Mean nearest-neighbour distance and transverse speed of sound of crystals of four elements

For 16 crystals of four elements, the mean nearest-neighbour distance and transverse speed of sound were calculated with SevenNet-0 in SevenNet, and the results are collected in the table.

```
crystal      structure  mean nearest-neighbour distance (Å)  transverse speed of sound (km/s)
SrZrNi2Sb2         R3m                                2.665                              1.98
LaTiAl2O6        P-3m1                                1.942                              3.55
Zr4Hf2C3N3        C2/m                                2.301                              3.78
CaCuAuSn2          P-1                                2.758                              1.11
AlIn3Bi2P2          P1                                2.610                              1.45
ScInCu2O4         P2/m                                1.926                              2.45
Co2Cu4PdPt        P4mm                                2.528                              2.02
Al3InSb2P2         R3m                                2.495                              2.30
BaSrHf2O6         Cmmm                                2.233                              3.48
TaNbAg2O6           R3                                2.039                              1.58
RuW2MoC4          Pmm2                                2.175                              2.60
Mg4ZnNi3O8       P-6m2                                2.038                              2.93
Al2Ga9InN12         Cm                                1.946                              3.96
ZnCd3Te2Se2       Cmm2                                2.638                              1.51
TiCdSO2         P4/mmm                                2.193                              3.83
Ba3Sr2CaO6       P-62m                                2.602                              2.41
```

- Of the crystals in the table, CaCuAuSn2 has the largest mean nearest-neighbour distance at 2.758 Å, and ScInCu2O4 has the smallest, at 1.926 Å.
- The transverse speed of sound and the mean nearest-neighbour distance broadly move in opposite directions: where the transverse speed of sound is higher, the mean nearest-neighbour distance is mostly smaller.
- TiCdSO2 and ScInCu2O4 go against this tendency. The transverse speed of sound of TiCdSO2 is higher (3.83 km/s against 2.45 km/s), while its mean nearest-neighbour distance is larger: 2.193 Å against 1.926 Å.
- A similar transverse speed of sound does not guarantee a similar mean nearest-neighbour distance. ScInCu2O4 (2.45 km/s) and Ba3Sr2CaO6 (2.41 km/s) are close in transverse speed of sound, yet their mean nearest-neighbour distance is 1.926 Å and 2.602 Å.

These calculations say nothing about whether each crystal can be made, and some of the crystals exist only on paper.